Below are the effective electron mass, formation energy and minimum direct gap for 8 crystals that contain aluminium. All values come from PBEsol+D3(BJ) calculations that I ran in VASP.

| crystal | structure | electron mass (mₑ) | formation energy (eV/atom) | minimum direct gap (eV) |
|---|---|---|---|---|
| Al2In4As5P | P3m1 | 0.05 | -0.187 | 0.460 |
| Al2In2SbAs3 | Pm | 0.05 | -0.160 | 0.484 |
| AlGa2As3 | P6_3mc | 0.06 | -0.292 | 0.882 |
| GaAlSb2 | Pmn2_1 | 0.15 | -0.031 | 0.468 |
| LiAlSe2 | R3m | 0.18 | -0.900 | 0.887 |
| AlGa2N3 | P6_3mc | 0.22 | -0.986 | 2.600 |
| AlGa2P3 | P6_3mc | 0.32 | -0.411 | 1.616 |
| Al2TeSe | R3m | 0.34 | -0.379 | 1.164 |

I see a tendency for the minimum direct gap to run against the formation energy: where the formation energy is higher, the minimum direct gap is mostly smaller. I find that Al2In2SbAs3 and Al2In4As5P break the tendency. Al2In2SbAs3 has the higher formation energy (-0.160 eV/atom to -0.187 eV/atom), while its minimum direct gap, 0.484 eV, is larger than that of Al2In4As5P, 0.460 eV. Averaged over the 3 crystals that contain arsenic, the minimum direct gap is 0.609 eV, against 1.347 eV for the rest.